**Calculated work function, surface energy, mean nearest-neighbour distance and density of states near the Fermi level of films that contain zirconium**

The table lists the work function, surface energy, mean nearest-neighbour distance and density of states near the Fermi level of 7 films that contain zirconium. We calculate all values with PBE in VASP.

| crystal | crystal structure | film | work function (eV) | surface energy (J/m²) | mean nearest-neighbour distance (Å) | DOS within 0.2 eV of the Fermi level (states/eV per atom) |
|---|---|---|---|---|---|---|
| Zr2Zn(100) | I4/mmm | 4.9 Å | 3.463 | 1.64 | 2.934 | 1.25 |
| ZrIr3(111) | Cu3Au type | 11.5 Å | 4.730 | 2.37 | 2.764 | 1.02 |
| ZrNi(110) | Cmcm | 6.3 Å | 2.976 | 1.91 | 2.576 | 0.99 |
| ZrN(110) | rock salt | 9.7 Å | 2.766 | 2.50 | 2.219 | 0.37 |
| ZrHf4N5(010) | Immm | 6.8 Å | 2.275 | 1.44 | 2.206 | 0.38 |
| Zr2HfN3(10-10) | P-3m1 | 8.4 Å | 3.756 | 2.43 | 2.157 | 0.51 |
| ZrHfN2(010) | C2/m | 6.5 Å | 3.269 | 2.69 | 2.155 | 0.47 |

- The density of states near the Fermi level and the mean nearest-neighbour distance follow a common trend: where the density of states near the Fermi level is higher, the mean nearest-neighbour distance is usually larger too.
- Compared with ZrN(110), Zr2HfN3(10-10) has a higher density of states near the Fermi level (0.51 states/eV per atom against 0.37 states/eV per atom), yet a smaller mean nearest-neighbour distance (2.157 Å against 2.219 Å), contrary to the trend.
- The table spans mean nearest-neighbour distance values between 2.155 Å, for ZrHfN2(010), and 2.934 Å, for Zr2Zn(100).